**Results for point defects in crystals that contain germanium: change in volume per atom and distance to the site's neighbours**

Below are the change in volume per atom and distance to the site's neighbours of 17 point defects in crystals that contain germanium. None of these values is measured: each was calculated with MACE-MPA-0, using MACE.

```
crystal,crystal structure,defect,change in volume (%),mean distance to neighbours (Å)
Cu2GeSe3,Imm2,"Si-doped, cell of 30 atoms",-0.77,2.3512
SiGe,wurtzite,5.56% As,-0.29,2.4678
Si4GeC3,P-43m,"P-doped, cell of 32 atoms",-1.81,2.1934
Pd2SiGe,Pmc2_1,12.5% Bi,2.77,2.7901
ZrGeO4,I4_1/a,"Hf-doped, cell of 24 atoms",-0.73,2.2111
Ge,R-3,"6.25% Mn, +2.4% biaxial strain in the (0001) plane",-1.22,2.5935
Si3Ge7,R3m,"P-doped, cell of 30 atoms",-0.61,2.4162
Si5GeN8,Cc,"O-doped, cell of 28 atoms",0.44,1.8407
Mn3Fe3Ge2,Amm2,16.7% Co,1.09,2.5553
Si4Ge5Sn,Cm,"B-doped, cell of 30 atoms",-2.85,2.1366
SiGe3O8,Pmmm,"Ga-doped, cell of 36 atoms",0.14,1.9390
GeO2,P3_121,16.7% Se,22.24,2.3530
PtIrSiGe,Pm,"12.5% Zn, −1.5% biaxial strain in the (001) plane",0.17,2.6958
GeSnO4,P2_1/c,25% In,0.30,2.1387
Si3Ge3N8,Cc,"In-doped, cell of 28 atoms",3.53,2.0765
SiGe2Sn,Pm,"Co-doped, cell of 24 atoms",-0.44,2.3137
Si5Ge3SnC3,P3m1,"Bi-doped, cell of 36 atoms",1.93,2.6727
```

No clear trend links the change in volume per atom to the distance to the site's neighbours in these results.